## Calculated maximum shift of a host atom, outward shift of the neighbours and defect formation energy of point defects in crystals that contain scandium

This table gives maximum shift of a host atom, outward shift of the neighbours and defect formation energy for 8 point defects in crystals that contain scandium. Calculations done in MACE at the MACE-MPA-0+D3(BJ) level.

```
crystal    crystal structure                                               defect  max. shift of a host atom (Å)  mean outward shift of neighbours (Å)  defect formation energy (eV)
Sc2AlInO6                 R3    In-on-Sc antisite (site 1 of 2), cell of 40 atoms                          0.073                                 0.049                           5.0
Sc5InN6                 C2/m           N vacancy (next to 6 Sc), cell of 23 atoms                          0.082                                 0.072                           4.3
Sc2GaInO6                 R3    Ga-on-Sc antisite (site 1 of 2), cell of 40 atoms                          0.090                                -0.068                           4.4
ScNbGe2O8                I-4           Ge vacancy (site 1 of 2), cell of 23 atoms                          0.117                                 0.088                          10.2
Sc3InN4                 Pmmm            N vacancy (site 2 of 3), cell of 31 atoms                          0.131                                 0.025                           2.5
Y2Sc2AlN5                R3m            Y vacancy (site 2 of 2), cell of 29 atoms                          0.154                                 0.140                           7.0
Sc3AlN4                 C2/m  N vacancy (next to 2 Al and 4 Sc), cell of 31 atoms                          0.178                                 0.114                           3.4
ScAlCl6                   R3           Cl vacancy (site 2 of 2), cell of 31 atoms                          0.383                                 0.353                           2.9
```

Crystals with a larger maximum shift of a host atom mostly have a larger outward shift of the neighbours too. Not without exceptions. The Ga-on-Sc antisite in Sc2GaInO6 is an exception with respect to the In-on-Sc antisite in Sc2AlInO6. Its maximum shift of a host atom is larger (0.090 Å against 0.073 Å), but its outward shift of the neighbours is smaller (-0.068 Å against 0.049 Å). Same for the N vacancy in Sc3InN4 and the N vacancy in Sc5InN6. The N vacancy in Sc3InN4 has the larger maximum shift of a host atom, 0.131 Å against 0.082 Å. Its outward shift of the neighbours of 0.025 Å is still smaller than the 0.072 Å of the N vacancy in Sc5InN6.

Defects: neutral. Energies: atoms exchanged with the pure elements.